Computed maximum zone-centre phonon frequency without LO shift and density for a set of crystals of two elements

For each of 17 crystals of two elements, we calculated the maximum zone-centre phonon frequency without LO shift and density with PET-OMat-S, using UPET, and the results are collected in the table below.

```
crystal,"max. phonon at Γ, no LO shift (cm⁻¹)",density (g/cm³)
Ta3W (Fm-3m),174.40,17.09
LiAu5 (F-43m),224.29,14.18
AuPb (NiAs type),101.88,12.62
Nb4W3 (R3m),212.61,12.27
NbRu (CsCl type),130.09,10.03
Fe7Pt (Cmmm),289.10,9.85
NbMo (CsCl type),248.65,9.26
TmAs (rock salt),151.66,8.53
MgAg3 (P6_3/mmc),203.41,8.04
Mo2P (I4_1/amd),364.29,7.86
Mn4H5 (P-42m),1251.89,5.45
AlGa3 (I4/mmm),174.51,5.38
LaP (rock salt),141.05,5.09
ZnAl2 (CdI2 type),282.62,4.11
CaSe (rock salt),169.24,3.72
V2S5 (C2/c),328.96,3.43
Na2S (antifluorite),189.93,1.83
```

We looked for a connection between density and maximum zone-centre phonon frequency without LO shift in these data but found none that is clear. Although the density is almost equal for Mn4H5 (5.45 g/cm³) and AlGa3 (5.38 g/cm³), their maximum zone-centre phonon frequency without LO shift differs clearly, 1251.89 cm⁻¹ against 174.51 cm⁻¹. Mn4H5 stands out with the highest maximum zone-centre phonon frequency without LO shift in the table (1251.89 cm⁻¹), while the lowest maximum zone-centre phonon frequency without LO shift belongs to AuPb (101.88 cm⁻¹).